### Point defects in crystals that contain tantalum and their defect formation energy, outward shift of the neighbours and maximum shift of a host atom

Each of the 10 point defects in crystals that contain tantalum below appears with its defect formation energy, outward shift of the neighbours and maximum shift of a host atom, computed with PET-OMAD-S in UPET.

```
crystal,crystal structure,defect,defect formation energy (eV),mean outward shift of neighbours (Å),max. shift of a host atom (Å)
TaNbWP3,P3m1,"W vacancy, cell of 23 atoms",2.13,-0.05,0.055
TaSiC2,P3m1,"Si vacancy (site 2 of 4), cell of 47 atoms",6.43,0.48,0.497
Hf2Ta3C5,R-3m,"Ta vacancy (site 2 of 2), cell of 29 atoms",4.99,0.02,0.061
TaNb4N5,P-6m2,"Nb vacancy (site 1 of 2), cell of 39 atoms",3.00,0.09,0.132
Ti2TaWN2,P4mm,"W-on-Ti antisite (site 1 of 2), cell of 24 atoms",0.29,0.01,0.045
TaInSe2,P-6m2,"Ta-on-Se antisite, cell of 36 atoms",4.34,0.00,0.191
TiTa2NbAl12,Pmmm,"Ta-on-Al antisite (site 2 of 6), cell of 32 atoms",0.91,0.02,0.075
TaNbC2,P-6m2,"Ta vacancy, cell of 31 atoms",5.17,0.07,0.101
TiTaNb2C4,P2/m,"Nb vacancy (site 1 of 2), cell of 31 atoms",5.36,0.02,0.060
TaAgO3,R-3c,"Ta-on-Ag antisite, cell of 30 atoms",0.05,-0.31,0.649
```

In this set of crystals, the maximum shift of a host atom does not follow the outward shift of the neighbours in any clear way. At 0.649 Å, the maximum shift of a host atom of the Ta-on-Ag antisite in TaAgO3 is the largest in the table, while the W-on-Ti antisite in Ti2TaWN2 has the smallest, 0.045 Å. Only neutral defects are considered. The energies take the pure elements as the source and sink of exchanged atoms.